Here are 12 films with (010) faces, each with its mean nearest-neighbour distance and surface energy as calculated using PET-OMAD-S in UPET.

```
crystal	crystal structure	film	mean nearest-neighbour distance (Å)	surface energy (J/m²)
ZrNb3(010)	Cmmm	12.0 Å	2.8045	1.77
TaNb(010)	Cmmm	7.0 Å	2.7676	2.30
Ta2WMo2(010)	Fmmm	6.9 Å	2.7092	2.94
ScCu(010)	Cmcm	4.9 Å	2.6057	1.09
HfPtGe2(010)	Pmn2_1	11.7 Å	2.5993	1.33
W3Mo2(010)	Fmmm	4.4 Å	2.5868	3.16
Nb2Se3(010)	P2_1/m	5.2 Å	2.5162	0.92
TiVSi4(010)	Amm2	8.6 Å	2.4498	1.99
CaZn3Se4(010)	Amm2	5.1 Å	2.4134	1.11
Ga3InAs2P2(010)	Cm	4.0 Å	2.3591	0.60
AlGaPN(010)	Cm	7.0 Å	1.9817	0.84
Ta2O5(010)	Cmmm	6.5 Å	1.9252	0.78
```

As a loose trend, the mean nearest-neighbour distance is larger in those crystals whose surface energy is higher. The trend is not without exceptions. The surface energy of W3Mo2(010) is higher than that of ZrNb3(010), 3.16 J/m² compared with 1.77 J/m², but the mean nearest-neighbour distance of W3Mo2(010) is smaller: 2.5868 Å against 2.8045 Å. For mean nearest-neighbour distance, ZrNb3(010) sits at the upper end of the table with 2.8045 Å and Ta2O5(010) at the lower end with 1.9252 Å.